Computed static permittivity, electronic permittivity and band gap of crystals that contain titanium

The following 6 crystals that contain titanium were calculated with PBEsol. The program was Quantum ESPRESSO. The table shows their static permittivity, electronic permittivity and band gap. Unlike the other columns, the mean atomic mass requires no calculation. The formula determines it.

| crystal | static relative permittivity | electronic relative permittivity | mean atomic mass (u) | band gap (eV) |
|---|---|---|---|---|
| TiSnO4 (F-43m) | 4.85 | 2.6 | 38.43 | 3.9 |
| Ba2TiSnO6 (Amm2) | 25.23 | 5.1 | 53.72 | 2.2 |
| TiRhAs (half-Heusler) | 26.18 | 18.5 | 75.23 | 0.8 |
| HfTiO4 (P4/nbm) | 31.78 | 6.0 | 48.39 | 3.0 |
| ZrTiO4 (I4_1/a) | 33.17 | 6.1 | 33.85 | 3.2 |
| ZrTi2Zn3N6 (P31m) | 100.46 | 10.9 | 38.93 | 1.4 |

An inverse trend is visible. Crystals with a higher electronic permittivity mostly show a smaller band gap. Compare ZrTiO4 and Ba2TiSnO6. The electronic permittivity of ZrTiO4 is higher, at 6.1 against 5.1. Yet its band gap is larger: 3.2 eV against 2.2 eV. The band gap spans a range from 0.8 eV for TiRhAs to 3.9 eV for TiSnO4.

Band gaps from PBEsol are, as a rule, smaller than those measured.